Table of density and mean nearest-neighbour distance: crystals of space group P6_3/mmc

This table holds calculated density and mean nearest-neighbour distance for 9 crystals of space group P6_3/mmc. The method is PBEsol, and the program is the unnamed code.

```
crystal	density (g/cm³)	mean nearest-neighbour distance (Å)
Fe2Si	7.153	2.3208
Ta2AlC	11.792	2.3334
Zr2TiN	6.206	2.4514
Ge	5.282	2.4534
TaCr2	11.719	2.5354
Cu3Au	12.576	2.5664
Al3Ag	4.399	2.6277
GdZnTl	10.479	2.8791
LiGePb	7.205	2.9419
```

In this table, density and mean nearest-neighbour distance show no clear relation. For Fe2Si and LiGePb, density is nearly equal (7.153 g/cm³ against 7.205 g/cm³), while mean nearest-neighbour distance differs clearly (2.3208 Å against 2.9419 Å). The highest density belongs to Cu3Au (12.576 g/cm³), the lowest to Al3Ag (4.399 g/cm³).